Crystals that contain tellurium: calculated effective hole mass, effective electron mass and minimum direct gap

For 10 crystals that contain tellurium, the table reports effective hole mass, effective electron mass and minimum direct gap as obtained from calculations with WC. These calculations were carried out in FLEUR. The geometries used here come from an earlier relaxation with PBE. The mean atomic mass requires no calculation beyond the formula of each crystal. Such results say nothing about whether each crystal can actually be made. Some of the crystals have so far been described only on paper.

| crystal | hole mass (mₑ) | electron mass (mₑ) | minimum direct gap (eV) | mean atomic mass (u) |
|---|---|---|---|---|
| ZnCdTe2 (P3m1) | 0.146 | 0.1 | 0.5 | 108.25 |
| Ge2PbTe3 (P-3m1) | 0.080 | 0.1 | 0.5 | 122.54 |
| LaAgTeSe (P2_1/c) | 0.263 | 0.3 | 0.6 | 113.34 |
| In2CdTe2Se2 (C2) | 0.174 | 0.1 | 0.6 | 107.88 |
| LaAgTeS (P2_1/c) | 0.323 | 0.4 | 0.6 | 101.61 |
| ZnPbTeSe (R3m) | 0.398 | 0.4 | 0.8 | 119.79 |
| ZnPbTeSe (P3m1) | 0.376 | 0.4 | 0.9 | 119.79 |
| ZnBeTeSe (P3m1) | 0.312 | 0.1 | 1.2 | 70.24 |
| YBiTeO2 (I4mm) | 0.371 | 0.2 | 1.3 | 91.50 |
| LiYTe2 (R3m) | 1.039 | 2.4 | 2.0 | 87.76 |

LiYTe2 shows the largest effective hole mass in the table, with 1.039 mₑ. Ge2PbTe3 lies at the other end, with 0.080 mₑ. Crystals with a larger effective electron mass tend to have a larger effective hole mass. The trend does not hold for LaAgTeSe relative to ZnBeTeSe. The effective electron mass is larger for LaAgTeSe (0.3 mₑ) than for ZnBeTeSe (0.1 mₑ). The effective hole mass of LaAgTeSe (0.263 mₑ) is nonetheless smaller than that of ZnBeTeSe (0.312 mₑ).